# A comparison of lattice parameter c, transverse speed of sound and Poisson's ratio across crystals of space group Pmc2_1 that contain silicon

The table below lists the lattice parameter c, transverse speed of sound and Poisson's ratio of 17 crystals of space group Pmc2_1 that contain silicon, all calculated with MACE-MPA-0 in MACE.

| crystal | c (Å) | transverse speed of sound (km/s) | Poisson's ratio |
|---|---|---|---|
| YTaSiGe | 7.180 | 2.95 | 0.27 |
| ZrHfSiC | 6.888 | 3.03 | 0.28 |
| ZrWSi2 | 6.645 | 2.55 | 0.34 |
| Ti2SiGe | 6.630 | 3.84 | 0.27 |
| TiTaSi2 | 6.538 | 3.46 | 0.26 |
| Ti2NiPdSi2 | 6.307 | 3.57 | 0.28 |
| TaWSi2 | 6.059 | 2.57 | 0.34 |
| ZrNiSi2 | 5.770 | 3.33 | 0.30 |
| PdPtSiGe | 5.641 | 2.17 | 0.34 |
| PdIrSi2 | 5.545 | 2.71 | 0.31 |
| NiPdSiGe | 5.497 | 2.73 | 0.31 |
| CoIrSi2 | 5.490 | 2.96 | 0.30 |
| NiPtSiGe | 5.484 | 2.49 | 0.32 |
| NiIrSi2 | 5.458 | 2.81 | 0.31 |
| CoPtSiGe | 5.408 | 2.70 | 0.31 |
| CoPdSi2 | 5.336 | 3.18 | 0.31 |
| CoNiSiGe | 5.281 | 3.04 | 0.32 |

The highest transverse speed of sound in the table belongs to Ti2SiGe (3.84 km/s), and the lowest to PdPtSiGe (2.17 km/s). Crystals with a higher Poisson's ratio tend to have a lower transverse speed of sound. Among the departures from this tendency is ZrNiSi2. Its Poisson's ratio of 0.30 exceeds the 0.27 of YTaSiGe, whereas its transverse speed of sound (3.33 km/s) is higher than the 2.95 km/s found for YTaSiGe. Likewise, CoNiSiGe has a higher Poisson's ratio than PdIrSi2 (0.32 and 0.31, respectively), but the transverse speed of sound of CoNiSiGe is higher: 3.04 km/s, compared with 2.71 km/s for PdIrSi2.

The calculations leave open whether all of these crystals can be made. Several exist, so far, only on paper.